## Crystals that contain oxygen: mean nearest-neighbour distance and density

The table lists mean nearest-neighbour distance and density for 16 crystals that contain oxygen, calculated with PBE+U in VASP. Mean atomic mass is not a calculated result. It follows from the formula.

| crystal | structure | mean atomic mass (u) | mean nearest-neighbour distance (Å) | density (g/cm³) |
|---|---|---|---|---|
| MgZnCdSnO4 | Pmmm | 48.1 | 2.3334 | 6.249 |
| SrCaHf2O6 | P4/mmm | 58.1 | 2.2296 | 6.895 |
| NaScO2 | R-3m | 25.0 | 2.2248 | 3.454 |
| NaLaHf2O6 | P4/mmm | 61.5 | 2.2088 | 7.391 |
| Hf3GeO8 | Pm-3m | 61.3 | 2.1598 | 9.591 |
| Ti2Ge3SnO9 | P4/mmm | 38.4 | 2.1209 | 5.110 |
| CaTa2O6 | Fm-3m | 55.3 | 2.0737 | 6.634 |
| CaNb2O6 | Fm-3m | 35.8 | 2.0697 | 4.312 |
| Zn3CdO4 | P3m1 | 46.6 | 1.9830 | 5.984 |
| SnO2 | P6_222 | 50.2 | 1.9495 | 3.587 |
| Al2CuO4 | spinel | 25.9 | 1.9327 | 4.455 |
| TiO2 | P4_2/nmc | 26.6 | 1.9265 | 4.318 |
| WO3 | P6/mmm | 58.0 | 1.9184 | 6.255 |
| Ta2O5 | C2/m | 63.1 | 1.8873 | 5.696 |
| NiO | P4_2/mmc | 37.3 | 1.8766 | 6.313 |
| TiSi3O8 | Cmmm | 21.7 | 1.8075 | 4.102 |

Crystals with a higher density mostly have a higher mean atomic mass, with some exceptions. Compare CaTa2O6 and Ta2O5. CaTa2O6 has a higher density (6.634 g/cm³ vs 5.696 g/cm³), but its mean atomic mass is lower: 55.3 u vs 63.1 u. Although its atoms are heavier, Ta2O5 is less dense than CaTa2O6. The reason is its larger volume per atom, 18.4 Å³ against 13.9 Å³. For the 3 crystals that contain hafnium, mean density is 7.959 g/cm³. For all others it is 5.113 g/cm³.